Each row of the table is one of 11 crystals of two elements, and the columns give the elastic constant C12 and maximum zone-centre phonon frequency without LO shift. These values were obtained by calculation with PET-MAD-S 1.6 in UPET 0.3.1.

```
crystal    structure  C12 (GPa)  max. phonon at Γ, no LO shift (cm⁻¹)
TaGe     zinc blende      93.46                                235.80
MgSc       CsCl type      42.95                                274.43
TaRu11           R32     178.00                                232.91
Mg2Cu5        I4/mmm      87.68                                278.07
Cu5Mo         P6_322     149.12                                241.54
LuMg       CsCl type      33.81                                219.73
InSb     zinc blende      35.39                                175.59
CaF2        fluorite      53.87                                316.26
Al7Pb           R-3m      59.29                                359.19
TaNb7         I4/mmm     106.52                                189.84
InPd2       P6_3/mmc     133.86                                200.61
```

Scanning the maximum zone-centre phonon frequency without LO shift column, you will find the largest value for Al7Pb, at 359.19 cm⁻¹, and the smallest for InSb, at 175.59 cm⁻¹. It is worth checking whether maximum zone-centre phonon frequency without LO shift and elastic constant C12 are related. In this table they show no clear connection. TaGe and TaRu11 have nearly the same maximum zone-centre phonon frequency without LO shift, 235.80 cm⁻¹ and 232.91 cm⁻¹, but clearly different elastic constant C12: 93.46 GPa against 178.00 GPa.